Maximum shift of a host atom and outward shift of the neighbours of point defects in crystals that contain nitrogen

The table lists the maximum shift of a host atom and outward shift of the neighbours of 15 point defects in crystals that contain nitrogen, calculated with PBE+D3(BJ) in VASP.

```
crystal    crystal structure                                                                defect  max. shift of a host atom (Å)  mean outward shift of neighbours (Å)
ZnSiN2                   R3m                                          Si vacancy, cell of 27 atoms                          0.494                                  0.49
AlBN2                     Cm                             B vacancy (site 1 of 3), cell of 35 atoms                          0.309                                  0.29
ZrHfI2N2                 R3m                                          Zr vacancy, cell of 23 atoms                          0.181                                  0.17
Al2GaB3N6                 Cm                            Al vacancy (4-fold site), cell of 35 atoms                          0.218                                  0.16
HfTiN2Cl2               Pmm2                           Cl vacancy (next to 2 Ti), cell of 23 atoms                          0.211                                  0.15
Hf2BrN2Cl                R3m                            Hf vacancy (site 2 of 2), cell of 23 atoms                          0.168                                  0.14
Sc3Se3N                P-62m                                   Sc-on-Se antisite, cell of 28 atoms                          2.019                                  0.14
ZrBrN                   Pmmn                                          Br vacancy, cell of 23 atoms                          0.114                                  0.06
ZrIN                    R-3m                                           N vacancy, cell of 23 atoms                          0.079                                  0.05
AlBPN                  P-6m2                                           N vacancy, cell of 35 atoms                          0.241                                  0.03
ZrNCl                   R-3m                                           N vacancy, cell of 23 atoms                          0.107                                  0.02
ZrHfN2Cl2                R3m                   N vacancy (next to 1 Hf and 3 Zr), cell of 23 atoms                          0.115                                  0.02
HfNCl                   R-3m                                          Cl vacancy, cell of 23 atoms                          0.069                                  0.00
AlB5P3N3                  Cm                       N-on-P antisite (site 2 of 3), cell of 36 atoms                          0.355                                 -0.24
Zn2NCl                  P3m1  Cl vacancy, +2% biaxial strain in the (0001) plane, cell of 35 atoms                          0.523                                 -0.42
```

Sorting the crystals by maximum shift of a host atom does not produce any clear ordering in outward shift of the neighbours. The largest maximum shift of a host atom in the table is found for the Sc-on-Se antisite in Sc3Se3N, with 2.019 Å. The smallest maximum shift of a host atom is that of the Cl vacancy in HfNCl, with 0.069 Å.